Maximum atomic spin moment and density of states near the Fermi level across crystals that contain lutetium

What follows are the calculated maximum atomic spin moment and density of states near the Fermi level of 8 crystals that contain lutetium. The method was PBE, and the program was GPAW.

```
crystal,max. spin moment of an atom (μB),DOS within 0.2 eV of the Fermi level (states/eV per atom)
LuMnIn2Ni4 (R-3m),3.5,0.60
LuFeTe3 (cubic perovskite),2.3,1.27
LuCo4Ni (P-6m2),1.6,1.37
LuFe2B2 (I4/mmm),1.5,0.50
LuCo2 (cubic Laves),1.2,1.15
LuFeC2 (Amm2),1.1,0.52
LuNi5 (P6/mmm),0.4,1.01
LuCo3P2 (P6/mmm),0.1,0.62
```

The maximum atomic spin moment is largest for LuMnIn2Ni4 (3.5 μB) and smallest for LuCo3P2 (0.1 μB). Knowing the maximum atomic spin moment of a crystal here says little about its density of states near the Fermi level.